# Sheets that contain aluminium compared by band gap and mean nearest-neighbour distance

The table below lists the band gap and mean nearest-neighbour distance of 6 sheets that contain aluminium, all calculated with r2SCAN in VASP.

| crystal | band gap (eV) | mean nearest-neighbour distance (Å) |
|---|---|---|
| Al4TeSeSO | 0.717 | 2.19 |
| AlBSb2 | 0.909 | 2.26 |
| AlBAs2 | 1.817 | 2.05 |
| AlBP2 | 1.915 | 1.96 |
| AlBN2 | 3.896 | 1.53 |
| AlClO | 6.915 | 2.01 |

The largest mean nearest-neighbour distance in the table belongs to AlBSb2, at 2.26 Å, and the smallest to AlBN2, at 1.53 Å. There is a tendency, rather than a strict rule, for a larger band gap to accompany a smaller mean nearest-neighbour distance. The trend does not hold for AlBSb2 and Al4TeSeSO. Although the band gap of AlBSb2 is larger (0.909 eV against 0.717 eV), its mean nearest-neighbour distance of 2.26 Å is larger than the 2.19 Å of Al4TeSeSO.